The table lists the electron affinity, surface energy, mean nearest-neighbour distance and band gap of 8 films with (110) faces that contain oxygen, as calculated at the r2SCAN level with the unnamed plane-wave code.

| crystal | crystal structure | film | electron affinity (eV) | surface energy (J/m²) | mean nearest-neighbour distance (Å) | band gap (eV) |
|---|---|---|---|---|---|---|
| GeO2(110) | rutile | 9.4 Å | 5.936 | 1.266 | 1.84 | 2.1 |
| ZnMoO4(110) | P2/c | 10.8 Å | 5.725 | 0.674 | 1.82 | 2.6 |
| IrO2(110) | I4_1/amd | 5.5 Å | 5.464 | 1.707 | 1.86 | 0.3 |
| TaCrO4(110) | I4_1md | 9.3 Å | 4.998 | 1.440 | 1.90 | 1.8 |
| Mg2V2O7(110) | C2/m | 15.1 Å | 4.726 | 0.682 | 1.77 | 3.1 |
| TiO2(110) | C2/m | 10.7 Å | 4.415 | 0.778 | 1.82 | 3.2 |
| Ba2FeBiO6(110) | Fm-3m | 5.8 Å | 4.283 | 0.623 | 2.00 | 1.2 |
| MgZnO2(110) | P4/mmm | 17.0 Å | 2.636 | 0.950 | 2.11 | 2.0 |

The extremes of the band gap are given by TiO2(110) with 3.2 eV at the upper end and by IrO2(110) with 0.3 eV at the lower end. Crystals with a larger mean nearest-neighbour distance tend to have a smaller band gap. Not every pair fits. For MgZnO2(110) the mean nearest-neighbour distance is 2.11 Å and the band gap is 2.0 eV. For IrO2(110) they are 1.86 Å and 0.3 eV. The band gap of MgZnO2(110) is larger, although its mean nearest-neighbour distance is larger.